The table below holds the longitudinal speed of sound and formation energy of 15 crystals of space group Cm. All values were calculated with MACE-MPA-0 in MACE 0.3.16.

```
crystal	longitudinal speed of sound (km/s)	formation energy (eV/atom)
BaSr3Hg2Bi4	2.373	-0.6686
Cs2Y2Hg2Se3S3	2.788	-1.2725
Mg4ZnHg3Te6Se2	3.235	-0.6117
Sn4Pb2Se5S	3.288	-0.4734
Al4GaSb5	4.454	-0.1689
Zr2Hf4CS5	4.720	-1.3346
Si2Ge2Sn	4.918	0.0791
Co2Pt5RuSi8	5.336	-0.6482
MgGa2In2CdO8	5.819	-1.8975
ZnSiO3	5.932	-2.1173
Al5GaAs5P	5.985	-0.4838
Si7Ge3SnC5	6.409	0.3191
Sc3AlO6	7.769	-3.4512
TiCrCN	8.220	-0.7754
Nb3V2N5	8.303	-0.9464
```

The formation energy ranges from −3.4512 eV/atom for Sc3AlO6 to 0.3191 eV/atom for Si7Ge3SnC5. The values of formation energy and longitudinal speed of sound in the table appear unrelated. The 3 crystals that contain oxygen have a mean formation energy of −2.4887 eV/atom, the others one of −0.5821 eV/atom.